### Computed electron affinity, ionisation energy and band gap for single layers that contain sulfur

The table below lists the electron affinity, ionisation energy and band gap of 8 single layers that contain sulfur, all calculated with optB86b-vdW in VASP. Before the calculations reported here, each structure was relaxed with PBE+D3(BJ).

```json
[
  {"crystal": "HfS3", "electron affinity (eV)": 4.995, "ionisation energy (eV)": 6.04, "band gap (eV)": 1.05},
  {"crystal": "HfS2", "electron affinity (eV)": 5.274, "ionisation energy (eV)": 6.47, "band gap (eV)": 1.20},
  {"crystal": "GaS", "electron affinity (eV)": 3.913, "ionisation energy (eV)": 6.44, "band gap (eV)": 2.53},
  {"crystal": "ZrSnS4", "electron affinity (eV)": 6.399, "ionisation energy (eV)": 6.65, "band gap (eV)": 0.25},
  {"crystal": "ZrHfS4", "electron affinity (eV)": 5.401, "ionisation energy (eV)": 6.49, "band gap (eV)": 1.09},
  {"crystal": "Hf2TiS6", "electron affinity (eV)": 5.717, "ionisation energy (eV)": 6.26, "band gap (eV)": 0.55},
  {"crystal": "WMo2S6", "electron affinity (eV)": 4.276, "ionisation energy (eV)": 6.01, "band gap (eV)": 1.73},
  {"crystal": "MgAu2SiS4", "electron affinity (eV)": 3.592, "ionisation energy (eV)": 5.44, "band gap (eV)": 1.85}
]
```

Crystals with a larger band gap mostly show a smaller electron affinity, although not every pair need follow this. HfS2 and HfS3 run against this pattern. HfS2 has the larger band gap (1.20 eV vs. 1.05 eV), and still its electron affinity, 5.274 eV, is larger than the 4.995 eV found for HfS3. The band gap is largest for GaS (2.53 eV) and smallest for ZrSnS4 (0.25 eV).